## Table of band gaps for crystals that contain beryllium

For 9 crystals that contain beryllium, the band gaps were calculated with r2SCANh, using VASP 6.6.1, and are collected in the following table. The calculations were done on structures that had previously been relaxed with r2SCAN. Unlike the other columns, the mean atomic mass follows from the formula and not from the calculations.

```
crystal       structure  band gap (eV)  mean atomic mass (u)
BeO           rock salt          10.40                    13
BeSeO4              I-4           6.17                    25
BeSe        zinc blende           3.66                    44
BeCdSe2           P-4m2           2.57                    70
Be2GeSnAs4          I-4           1.38                    64
BeTeO4              I-4           4.42                    33
Be2GeSnSb4          I-4           0.60                    87
LiBeSb           P6_3mc           1.49                    46
BeSO4               I-4           8.82                    18
```

The band gap is largest for BeO (10.40 eV) and smallest for Be2GeSnSb4 (0.60 eV). The band gap and the mean atomic mass broadly run in opposite directions: the crystals with a larger band gap mostly have a lower mean atomic mass. An exception is seen with BeCdSe2 and Be2GeSnAs4: BeCdSe2 has the larger band gap (2.57 eV against 1.38 eV), yet its mean atomic mass (70 u) is higher than that of Be2GeSnAs4 (64 u).